Crystals of space group I4mm that contain oxygen and their band gap and formation energy

For 9 crystals of space group I4mm that contain oxygen, band gap and formation energy were calculated with VASP at the PBEsol level, and the results are collected below. As for the mean atomic mass, it is given by the formula rather than computed. With PBEsol, calculated band gaps usually come out smaller than measured values.

<table>
<tr><th>crystal</th><th>band gap (eV)</th><th>mean atomic mass (u)</th><th>formation energy (eV/atom)</th></tr>
<tr><td>SnPbSO2</td><td>0.00</td><td>78</td><td>-0.91</td></tr>
<tr><td>BaSrIrO4</td><td>0.00</td><td>69</td><td>-2.00</td></tr>
<tr><td>Y2BiSb3Br2O8</td><td>0.61</td><td>65</td><td>-2.13</td></tr>
<tr><td>SrTaZnO4</td><td>0.00</td><td>57</td><td>-2.36</td></tr>
<tr><td>Ca3MnReO7</td><td>0.00</td><td>39</td><td>-2.39</td></tr>
<tr><td>HfTiSn2O6</td><td>1.43</td><td>56</td><td>-2.48</td></tr>
<tr><td>ZrMoO5</td><td>0.85</td><td>38</td><td>-2.49</td></tr>
<tr><td>BaSrTi2O6</td><td>1.80</td><td>42</td><td>-3.24</td></tr>
<tr><td>Ba4Zr2HfTiO12</td><td>2.67</td><td>58</td><td>-3.40</td></tr>
</table>

The highest formation energy in the table belongs to SnPbSO2, at -0.91 eV/atom, and the lowest to Ba4Zr2HfTiO12, at -3.40 eV/atom. Looking across the table, formation energy tends to fall as band gap rises, although the trend is not strict. For Y2BiSb3Br2O8 and Ca3MnReO7, things go the other way: Y2BiSb3Br2O8 leads in band gap with 0.61 eV against 0.00 eV, but its formation energy is higher, at -2.13 eV/atom compared with -2.39 eV/atom.